The table below lists 9 point defects in crystals that contain platinum. For each crystal it gives the maximum atomic spin moment, substitution energy and distance to the site's neighbours. All values were calculated with r2SCAN in the unnamed code.

```
crystal     crystal structure                      defect  max. spin moment of an atom (μB)  substitution energy (eV)  mean distance to neighbours (Å)
Ti2Pt2SiGe              P-4m2  Cu-doped, cell of 24 atoms                              0.15                      2.85                            2.501
CuPt7                   Fm-3m  Ni-doped, cell of 32 atoms                              1.19                     -0.06                            2.754
PtMo3                   Pm-3n  Co-doped, cell of 32 atoms                              1.86                      0.80                            2.734
Ti2PdPt9               P4/mmm  Co-doped, cell of 24 atoms                              2.01                      0.43                            2.716
TiPt3              Cu3Au type  Fe-doped, cell of 32 atoms                              2.72                      0.71                            2.730
Al2Pt            antifluorite  Mn-doped, cell of 24 atoms                              3.07                      3.55                            2.570
MnPt8                  I4/mmm  Ni-doped, cell of 27 atoms                              4.11                      0.01                            2.746
MnPt3              Cu3Au type  Ga-doped, cell of 32 atoms                              4.13                      0.34                            2.764
FePt3                  P4/mmm  Mn-doped, cell of 32 atoms                              4.23                     -0.89                            2.766
```

Which crystal has the highest substitution energy? The answer is Mn-doped Al2Pt, with 3.55 eV. The lowest substitution energy is found for Mn-doped FePt3, with -0.89 eV. A pattern appears when we sort by distance to the site's neighbours. As the distance to the site's neighbours becomes larger, the substitution energy mostly becomes lower. Some crystals may break the pattern. Take Co-doped PtMo3 and Co-doped Ti2PdPt9 as a counterexample. Their distance to the site's neighbours values are 2.734 Å and 2.716 Å. Their substitution energy values are 0.80 eV and 0.43 eV. So Co-doped PtMo3 has the larger distance to the site's neighbours, but its substitution energy is higher.